The table lists formation energy and lattice parameter a for 7 crystals of the Cu3Au type that contain indium, calculated with MACE-MPA-0 in MACE.

```
crystal,formation energy (eV/atom),a (Å)
Al3In,0.145,4.2238
InIr3,0.120,3.9826
MgIn3,-0.041,4.6499
La3In,-0.310,5.0758
ScIn3,-0.315,4.5360
CaIn3,-0.337,4.7299
InPt3,-0.381,4.0563
```

No clear link between formation energy and lattice parameter a appears here. The formation energy is highest for Al3In, at 0.145 eV/atom, and lowest for InPt3, at -0.381 eV/atom.